Mean nearest-neighbour distance, formation energy and minimum direct gap for crystals that contain aluminium

Below are 16 crystals that contain aluminium with their mean nearest-neighbour distance, formation energy and minimum direct gap. All values come from r2SCAN calculations run in VASP.

<table>
<tr><th>crystal</th><th>structure</th><th>mean nearest-neighbour distance (Å)</th><th>formation energy (eV/atom)</th><th>minimum direct gap (eV)</th></tr>
<tr><td>AlIn2AsN4</td><td>Pm</td><td>1.95</td><td>−0.1862</td><td>0.76</td></tr>
<tr><td>AlGaIn4Sb6</td><td>Pm</td><td>2.74</td><td>−0.2321</td><td>0.19</td></tr>
<tr><td>Al4Sb3P</td><td>R3m</td><td>2.56</td><td>−0.3109</td><td>0.67</td></tr>
<tr><td>Al3GaIn2Sb3As3</td><td>Cm</td><td>2.57</td><td>−0.3191</td><td>0.23</td></tr>
<tr><td>AlIn7AsP7</td><td>Pm</td><td>2.51</td><td>−0.4046</td><td>1.07</td></tr>
<tr><td>AlGa3In2As6</td><td>Cm</td><td>2.48</td><td>−0.4424</td><td>0.69</td></tr>
<tr><td>AlHgAsSe</td><td>R3m</td><td>2.46</td><td>−0.4645</td><td>0.67</td></tr>
<tr><td>AlGa2P3</td><td>P6_3mc</td><td>2.36</td><td>−0.5862</td><td>2.01</td></tr>
<tr><td>Al7As3P4</td><td>R3m</td><td>2.39</td><td>−0.6905</td><td>2.55</td></tr>
<tr><td>AlGa4InN6</td><td>P3m1</td><td>1.95</td><td>−0.6995</td><td>1.24</td></tr>
<tr><td>AlGa3Ag4S8</td><td>C2</td><td>2.34</td><td>−0.7090</td><td>1.75</td></tr>
<tr><td>AlN</td><td>NiAs type</td><td>2.03</td><td>−1.3553</td><td>6.00</td></tr>
<tr><td>LiTi2AlO6</td><td>Pmm2</td><td>1.79</td><td>−2.9476</td><td>3.41</td></tr>
<tr><td>Al2O3</td><td>C2/m</td><td>1.79</td><td>−3.3519</td><td>5.87</td></tr>
<tr><td>Hf2Al2O7</td><td>C2/m</td><td>1.80</td><td>−3.4034</td><td>4.23</td></tr>
<tr><td>HfTiAl4O10</td><td>Amm2</td><td>1.86</td><td>−3.4162</td><td>3.74</td></tr>
</table>

Sorting by minimum direct gap roughly reverses the order by formation energy: a larger minimum direct gap mostly goes with a lower formation energy. An exception appears with AlIn2AsN4, whose minimum direct gap of 0.76 eV exceeds that of Al3GaIn2Sb3As3 (0.23 eV). Its formation energy, −0.1862 eV/atom, is nevertheless higher than that of Al3GaIn2Sb3As3, −0.3191 eV/atom.